Comparing band gap, volume per atom and formation energy among crystals that contain oxygen

The following table gives calculated values for the band gap, volume per atom and formation energy of 11 crystals that contain oxygen. The calculations were carried out in VASP with PBE.

| crystal | band gap (eV) | volume per atom (Å³) | formation energy (eV/atom) |
|---|---|---|---|
| NaLiB2O4 (I-4) | 6.801 | 8.130 | -2.26 |
| TiO2 (P2_1/c) | 2.341 | 9.966 | -3.01 |
| Ga2CuO4 (spinel) | 0.000 | 10.800 | -1.41 |
| AlGaCu2O4 (P-6m2) | 1.089 | 10.842 | -1.69 |
| Mg4HfSnO8 (P2/m) | 3.348 | 11.517 | -2.63 |
| SiGeSn6O16 (Immm) | 0.751 | 11.620 | -1.74 |
| LuAlO3 (P3m1) | 2.815 | 12.191 | -3.12 |
| WSO6 (P4mm) | 1.389 | 12.669 | -1.27 |
| Y6WO12 (R-3) | 3.076 | 13.747 | -3.37 |
| CuAg3O2 (Ibam) | 0.000 | 15.099 | -0.13 |
| La2WO6 (I-42m) | 4.048 | 16.914 | -2.97 |

For the crystals listed, band gap and volume per atom appear to be unrelated. Averaged over the 3 crystals that contain tungsten, the volume per atom comes to 14.443 Å³, compared with 11.271 Å³ for the others. Of the crystals in the table, La2WO6 has the largest volume per atom, 16.914 Å³, and NaLiB2O4 has the smallest, 8.130 Å³.